Crystals that contain ruthenium, elastic constant C33, density and Debye temperature from calculation

We report calculated elastic constant C33, density and Debye temperature for 9 crystals that contain ruthenium. Calculations used PBEsol in the unnamed plane-wave code.

```
crystal    structure  C33 (GPa)  density (g/cm³)  elastic Debye temperature (K)
TiAlIrRu        P4mm     434.69             11.1                         446.41
TaRuWC         P-6m2     560.26             15.1                         421.39
LaCd2Ru2B     P4/mmm     190.84              8.9                         339.25
CuRu3          P-6m2     467.31             11.7                         479.42
Nb4Ru2CN       P-3m1     463.52              9.2                         437.71
TiCuAgRu        P4mm     248.26              9.3                         357.46
TiTaRhRu        P4mm     373.30             12.1                         365.90
Pt3Ru2          R-3m     497.09             18.2                         355.41
Pt3Ru3W2       P-6m2     629.27             18.1                         404.28
```

The highest elastic constant C33 is found for Pt3Ru3W2, the lowest elastic constant C33 for LaCd2Ru2B. The data show a general trend of density rising with elastic constant C33. Compared with TiTaRhRu, Nb4Ru2CN has a higher elastic constant C33 (463.52 GPa against 373.30 GPa), while its density is lower (9.2 g/cm³ against 12.1 g/cm³).